# Memo on bulk modulus, density, minimum optical phonon frequency and elastic constant C13 of crystals of space group I-4m2

The table below lists the bulk modulus, density, minimum optical phonon frequency and elastic constant C13 of 11 crystals of space group I-4m2, which I calculated with SevenNet-l3i5 in SevenNet.

| crystal | bulk modulus (GPa) | density (g/cm³) | min. optical phonon at Γ (cm⁻¹) | C13 (GPa) |
|---|---|---|---|---|
| VCoB2 | 255.08 | 6.440 | 130.97 | 173 |
| FeCoB2 | 225.09 | 7.122 | 142.08 | 171 |
| WMoC | 235.84 | 12.769 | 92.48 | 171 |
| AlCuPt2 | 187.08 | 13.847 | 76.04 | 152 |
| HfNbO4 | 174.94 | 6.639 | 101.02 | 143 |
| Zr2TiSiO8 | 194.95 | 4.456 | 115.72 | 138 |
| GdNiRuSi2 | 138.23 | 7.683 | 101.59 | 108 |
| Li2LuInO4 | 93.68 | 6.580 | 78.18 | 72 |
| Si2Ge3Pb | 67.22 | 5.263 | 59.58 | 54 |
| AlGa4SbAs4 | 57.54 | 4.853 | 50.83 | 44 |
| CdHg2Te2Se | 36.73 | 6.761 | 23.75 | 32 |

Crystals with a higher elastic constant C13 tend to have a higher bulk modulus as well, though not in every case. Not every crystal fits. Compared with Zr2TiSiO8, AlCuPt2 has a higher elastic constant C13 (152 GPa versus 138 GPa) but a lower bulk modulus (187.08 GPa versus 194.95 GPa). The bulk modulus ranges from 36.73 GPa for CdHg2Te2Se to 255.08 GPa for VCoB2.